# Crystals that contain silicon and their band gaps

We look at the band gaps of 8 crystals that contain silicon. The numbers are calculated, not measured. The method is PBEsol, and the program is Quantum ESPRESSO 7.5. Structure relaxation was done separately, with PBE. The column for mean atomic mass comes from the chemical formula alone.

| crystal | structure | band gap (eV) | mean atomic mass (u) |
|---|---|---|---|
| SiO2 | P3_221 | 5.6 | 20 |
| TiSiO4 | Pmma | 3.3 | 23 |
| SiGeO4 | C222_1 | 4.2 | 27 |
| ZrSi2N4 | I-42d | 2.7 | 29 |
| CoNi2Si6 | P-3m1 | 0.0 | 38 |
| CoNi3Si4 | Pm | 0.0 | 43 |
| Pd3PtSiGe3 | Pm | 0.0 | 95 |
| PtSi | P2_13 | 0.0 | 112 |

A larger band gap usually means a lower mean atomic mass in this table. The link is a tendency, not an exact one. One exception is SiGeO4 against TiSiO4. SiGeO4 has the larger band gap (4.2 eV against 3.3 eV). Yet its mean atomic mass is higher: 27 u against 23 u. Among the crystals that contain oxygen, 3 in all, the mean band gap is 4.4 eV. Among the remaining ones it is 0.5 eV.

PBEsol tends to give band gaps below the measured values.